This table covers 6 crystals that contain tantalum. Its columns show the density, maximum atomic spin moment and mean nearest-neighbour distance. Each value is the result of a calculation with PBEsol, done in CP2K.

| crystal | structure | density (g/cm³) | max. spin moment of an atom (μB) | mean nearest-neighbour distance (Å) |
|---|---|---|---|---|
| TaFePb2O6 | Fm-3m | 9.7 | 4.186 | 2.15 |
| Ba4TiTa2FeO12 | I4/mmm | 7.5 | 3.877 | 2.14 |
| Ba2TaFeO6 | P4/mmm | 7.5 | 3.747 | 2.14 |
| TaCo | CsCl type | 14.1 | 1.458 | 2.64 |
| Ta4Co7Ge6 | Im-3m | 11.6 | 0.610 | 2.47 |
| HfTi2TaO8 | C2/m | 7.2 | 0.434 | 1.98 |

At the top for maximum atomic spin moment stands TaFePb2O6, with 4.186 μB. At the bottom stands HfTi2TaO8, with 0.434 μB. Does the density follow the maximum atomic spin moment here? Not in any clear way. Group the crystals by whether they contain iron. The 3 that do have a mean maximum atomic spin moment of 3.937 μB. The others have 0.834 μB.